Ionisation energy and minimum direct gap of films that contain titanium

For each of 10 films that contain titanium, the ionisation energy and minimum direct gap were calculated with PBEsol, using VASP 6.6.1, and are entered in the table. All crystal structures had first been relaxed with PBE.

```json
[
  {"crystal": "HfTiS4(010)", "crystal structure": "Pc", "film": "17.9 Å", "ionisation energy (eV)": 5.9, "minimum direct gap (eV)": 0.45},
  {"crystal": "TiS2(110)", "crystal structure": "Pca2_1", "film": "12.7 Å", "ionisation energy (eV)": 5.5, "minimum direct gap (eV)": 0.52},
  {"crystal": "TiO2(101)", "crystal structure": "rutile", "film": "12.5 Å", "ionisation energy (eV)": 6.6, "minimum direct gap (eV)": 1.88},
  {"crystal": "MgTi2O5(001)", "crystal structure": "Cmcm", "film": "15.2 Å", "ionisation energy (eV)": 6.2, "minimum direct gap (eV)": 2.50},
  {"crystal": "CaTiTeO2(11-20)", "crystal structure": "P3m1", "film": "5.5 Å", "ionisation energy (eV)": 4.4, "minimum direct gap (eV)": 0.85},
  {"crystal": "HfTi2Si3C6(010)", "crystal structure": "Cm", "film": "14.5 Å", "ionisation energy (eV)": 4.2, "minimum direct gap (eV)": 0.86},
  {"crystal": "ZrTiO4(100)", "crystal structure": "P2_1", "film": "9.9 Å", "ionisation energy (eV)": 7.3, "minimum direct gap (eV)": 2.58},
  {"crystal": "Ti3S2O4(001)", "crystal structure": "–", "film": "7 Å, S at the surface", "ionisation energy (eV)": 6.9, "minimum direct gap (eV)": 1.05},
  {"crystal": "TiC(110)", "crystal structure": "zinc blende", "film": "6.7 Å", "ionisation energy (eV)": 3.8, "minimum direct gap (eV)": 0.54},
  {"crystal": "HfTiO4(100)", "crystal structure": "Pmn2_1", "film": "7.8 Å", "ionisation energy (eV)": 7.4, "minimum direct gap (eV)": 3.86}
]
```

The largest minimum direct gap in the table is that of HfTiO4(100) (3.86 eV), the smallest that of HfTiS4(010) (0.45 eV). In crystals whose ionisation energy is higher, the minimum direct gap is mostly larger. Compare HfTiS4(010) with HfTi2Si3C6(010): HfTiS4(010) has the higher ionisation energy (5.9 eV against 4.2 eV) but the smaller minimum direct gap (0.45 eV against 0.86 eV). Averaged over the 6 crystals that contain oxygen, the minimum direct gap is 2.12 eV. The remaining crystals average 0.59 eV.